We calculated the formation energy and maximum atomic spin moment of 12 crystals that contain sodium with PBEsol as implemented in GPAW 26.7.0, and the values are collected in the table. The calculations say nothing about whether each of these crystals can be prepared. Some have only been proposed in theory.

```
crystal,structure,formation energy (eV/atom),max. spin moment of an atom (μB)
Na2CrNiF7,Imma,-2.427,2.7
NaLiMn2Cl6,R3,-1.356,4.3
NaNiTe2,C2/c,-0.332,0.2
NaVO2,C2/m,-2.094,1.4
Na2FeSnS4,I-42m,-0.651,3.1
KNaMnF4,I4mm,-2.454,4.4
NaFeBi2O6,R3,-1.204,3.8
Na3Cr3GeO8,P2/m,-1.925,2.6
Na4Cr2NiPdF14,C2/m,-2.334,2.7
NaFeO2,P4_12_12,-1.474,3.4
Na2ReCl6,Fm-3m,-1.150,2.1
NaNiF3,cubic perovskite,-2.053,1.5
```

- Of the crystals in the table, KNaMnF4 had the largest maximum atomic spin moment (4.4 μB) and NaNiTe2 the smallest maximum atomic spin moment (0.2 μB).
- The data gave no indication that the formation energy and the maximum atomic spin moment were related.
- Although the formation energy of Na2CrNiF7 (-2.427 eV/atom) was close to that of KNaMnF4 (-2.454 eV/atom), the maximum atomic spin moment differed markedly, at 2.7 μB against 4.4 μB.
- The 4 crystals that contain nickel had a mean maximum atomic spin moment of 1.8 μB, compared with 3.1 μB for the remainder.